The table below lists the density of states near the Fermi level and volume per atom of 10 crystals that contain tungsten, all calculated with LDA in VASP.

| crystal | structure | DOS within 0.2 eV of the Fermi level (states/eV per atom) | volume per atom (Å³) |
|---|---|---|---|
| Ni8W | I4/mmm | 1.1 | 10.6 |
| TaCo6W | P-6m2 | 0.9 | 11.0 |
| WMoS6 | P4/mmm | 0.6 | 24.5 |
| TiWC | I-4m2 | 0.6 | 12.4 |
| TiW3N4 | P-6m2 | 0.4 | 9.7 |
| ZrWSi4 | F222 | 0.3 | 14.5 |
| InWO4 | Cmmm | 0.2 | 11.8 |
| Nb2W3C2N3 | Pm | 0.2 | 10.3 |
| WC | WC type | 0.1 | 10.2 |
| Ta2WCN2 | Amm2 | 0.1 | 11.1 |

For density of states near the Fermi level, the 4 crystals that contain carbon average 0.2 states/eV per atom, against 0.6 states/eV per atom for the others. Whatever connection there may be between density of states near the Fermi level and volume per atom, it does not show up in these numbers.